## Crystals of space group P4/mmm that contain antimony: mean nearest-neighbour distance and Young's modulus

The table below lists the mean nearest-neighbour distance and Young's modulus of 9 crystals of space group P4/mmm that contain antimony, all calculated with PET-OMAD-S in UPET 0.3.1.

\begin{tabular}{lrr}
\hline
crystal & mean nearest-neighbour distance (Å) & Young's modulus (GPa) \\
\hline
SrCa2SbN & 2.6430 & 111 \\
In2Pt8Sb & 2.7539 & 156 \\
Sr2CaSbN & 2.6959 & 101 \\
Li2MgSb & 2.9861 & 68 \\
Sc6InB2Sb & 2.4867 & 156 \\
Sc2SbAs & 2.8108 & 107 \\
Ba4BiSb & 3.5586 & 35 \\
GaPt6Sb & 2.7611 & 150 \\
Sc6CdB2Sb & 2.4909 & 135 \\
\hline
\end{tabular}

Looking at mean nearest-neighbour distance alone, Ba4BiSb leads with 3.5586 Å, and Sc6InB2Sb trails with 2.4867 Å. By and large, the higher the Young's modulus, the smaller the mean nearest-neighbour distance.

In2Pt8Sb and Sc6CdB2Sb go against this tendency. In2Pt8Sb has the higher Young's modulus (156 GPa against 135 GPa), yet its mean nearest-neighbour distance is larger than that of Sc6CdB2Sb: 2.7539 Å compared with 2.4909 Å. A further case is GaPt6Sb set beside SrCa2SbN. Here the higher Young's modulus belongs to GaPt6Sb, 150 GPa against 111 GPa, yet GaPt6Sb comes out with a mean nearest-neighbour distance of 2.7611 Å, which is larger than the 2.6430 Å of SrCa2SbN.